Computed minimum optical phonon frequency, density and volume per atom for crystals of space group Cm

We calculated the minimum optical phonon frequency, density and volume per atom of 10 crystals of space group Cm with MACE-MPA-0, using MACE 0.3.16, and list them in the following table.

| crystal | min. optical phonon at Γ (cm⁻¹) | density (g/cm³) | volume per atom (Å³) |
|---|---|---|---|
| Hf2Ta3CrC6 | 34 | 12.6 | 11.216 |
| Ni3Sn3Bi | 78 | 9.2 | 19.102 |
| MgCoGe2N4 | −209 | 4.6 | 12.931 |
| LuAl2GaO6 | 71 | 5.9 | 11.198 |
| BiSb3Te4Se2 | 39 | 6.2 | 33.474 |
| Ge2Sb2Te3S2 | −134 | 5.2 | 29.776 |
| Al5Cu3Rh2 | 88 | 6.1 | 14.450 |
| Si5SnPbC5 | 47 | 4.8 | 15.283 |
| Zn3Sn2Se4S | −132 | 5.5 | 23.596 |
| Si10GeC | 82 | 2.7 | 18.871 |

Of all entries, Al5Cu3Rh2 has the highest minimum optical phonon frequency, at 88 cm⁻¹, and MgCoGe2N4 the lowest minimum optical phonon frequency, at −209 cm⁻¹. No clear trend connects minimum optical phonon frequency with density in this set. The 3 crystals that contain germanium have a mean minimum optical phonon frequency of −87 cm⁻¹, the others one of 32 cm⁻¹.

Imaginary frequencies appear in the table with a negative sign. A structure with such a mode is not stable in the form computed.